For this numerical experiment the net spin moment per atom and density of states near the Fermi level of 6 crystals that contain nitrogen were calculated with PBE, using ABINIT 10.8.3, and the results are collected in the following table. All calculations start from crystal structures that had been relaxed beforehand with PBEsol. The mean atomic mass in the table is not a result of the calculations but follows directly from the chemical formula.

```json
[
  {"crystal": "ZrVN2", "structure": "P-3m1", "net moment per atom (μB)": 0.2, "DOS within 0.2 eV of the Fermi level (states/eV per atom)": 0.6, "mean atomic mass (u)": 42.5},
  {"crystal": "Cr2WMoN4", "structure": "Pmm2", "net moment per atom (μB)": 0.3, "DOS within 0.2 eV of the Fermi level (states/eV per atom)": 0.6, "mean atomic mass (u)": 55.0},
  {"crystal": "Co2IN", "structure": "P3m1", "net moment per atom (μB)": 0.0, "DOS within 0.2 eV of the Fermi level (states/eV per atom)": 1.1, "mean atomic mass (u)": 64.7},
  {"crystal": "Hf2Ru3N5", "structure": "I4/mmm", "net moment per atom (μB)": 0.2, "DOS within 0.2 eV of the Fermi level (states/eV per atom)": 0.5, "mean atomic mass (u)": 73.0},
  {"crystal": "TiVCN", "structure": "P3m1", "net moment per atom (μB)": 0.0, "DOS within 0.2 eV of the Fermi level (states/eV per atom)": 1.0, "mean atomic mass (u)": 31.2},
  {"crystal": "CrN", "structure": "rock salt", "net moment per atom (μB)": 1.2, "DOS within 0.2 eV of the Fermi level (states/eV per atom)": 1.2, "mean atomic mass (u)": 33.0}
]
```

Comparing the net spin moment per atom with the mean atomic mass, we find no consistent pattern in these data.